## Point defects in crystals that contain oxygen: distance to the site's neighbours and maximum gap near the Fermi level

VASP calculations with r2SCAN supplied the distance to the site's neighbours and maximum gap near the Fermi level of the 10 point defects in crystals that contain oxygen tabulated below.

| crystal | crystal structure | defect | mean distance to neighbours (Å) | max. gap near the Fermi level (eV) |
|---|---|---|---|---|
| In2O3 | R-3c | Hg-doped, cell of 30 atoms | 2.319 | 0.9 |
| BaZrO3 | I4/mcm | 8.33% N | 2.171 | 2.3 |
| SnO2 | P4_2/mnm | Be-doped, cell of 24 atoms | 2.135 | 2.3 |
| Ga2O3 | R-3c | 12.5% Zr | 2.125 | 3.3 |
| Al2O3 | R-3c | Li-doped, cell of 40 atoms | 2.040 | 6.9 |
| ZrGe3O8 | Immm | Nb-doped, cell of 24 atoms | 2.026 | 1.7 |
| Ta2O5 | C2/m | 5% N | 1.993 | 1.7 |
| TaInO4 | P2/c | Re-doped, cell of 24 atoms | 1.984 | 2.0 |
| SiCO4 | P2_1 | Ga-doped, cell of 24 atoms | 1.839 | 5.3 |
| NaO | P-62m | N-doped, cell of 36 atoms | 1.424 | 1.2 |

Li-doped Al2O3 shows the largest maximum gap near the Fermi level in the table (6.9 eV), while Hg-doped In2O3 shows the smallest (0.9 eV). Sorting the table by distance to the site's neighbours does not bring the maximum gaps near the Fermi level into any clear order.